### Table of band gap and extinction coefficient at 589 nm for crystals that contain magnesium

This table contains calculated band gap and extinction coefficient at 589 nm for 18 crystals that contain magnesium. Method: r2SCAN. Program: VASP 6.6.1.

| crystal | band gap (eV) | extinction coefficient at 589 nm |
|---|---|---|
| Mg4ZnCdO6 (P-3m1) | 2.812 | 0.000 |
| MgSe (zinc blende) | 3.338 | 0.000 |
| Mg3ZnS4 (P-43m) | 3.592 | 0.000 |
| MgSiO3 (R-3) | 7.107 | 0.000 |
| Mg2PN3 (Cmc2_1) | 4.356 | 0.000 |
| MgZnGa2In2O8 (Pm) | 2.149 | 0.001 |
| MgSiP2 (I-42d) | 1.620 | 0.002 |
| Mg4Se3O (Pm-3m) | 2.111 | 0.015 |
| Mg5HgO6 (P-6m2) | 0.261 | 0.163 |
| Mg2ZnAs2 (P3m1) | 0.952 | 0.230 |
| MgP4 (P2_1/c) | 0.776 | 0.275 |
| MgW2O6 (P-31m) | 0.000 | 0.503 |
| CaMg2SbN (P4/mmm) | 0.465 | 0.686 |
| MgAs4 (P2_1/c) | 0.338 | 0.715 |
| Mg2Ag4GeSnSe8 (C2) | 0.839 | 1.075 |
| Mg2HgAs2 (P3m1) | 0.221 | 1.624 |
| Mg2Cu2AsP (P-6m2) | 0.000 | 2.175 |
| MgGe2SeS2 (I4/mmm) | 0.672 | 2.303 |

A larger band gap mostly goes with a lower extinction coefficient at 589 nm in this set. Against the trend, MgGe2SeS2, although its band gap (0.672 eV) is larger than that of MgW2O6 (0.000 eV), has an extinction coefficient at 589 nm of 2.303, which is higher than the 0.503 of MgW2O6.

The comparison of Mg2Ag4GeSnSe8 with Mg5HgO6 is also not in line with the tendency: Mg2Ag4GeSnSe8 has the larger band gap of the two (0.839 eV for Mg2Ag4GeSnSe8, 0.261 eV for Mg5HgO6), and nevertheless its extinction coefficient at 589 nm is higher (1.075 for Mg2Ag4GeSnSe8, 0.163 for Mg5HgO6). Among the 4 crystals that contain arsenic, the extinction coefficient at 589 nm averages 1.186. The other crystals average 0.359.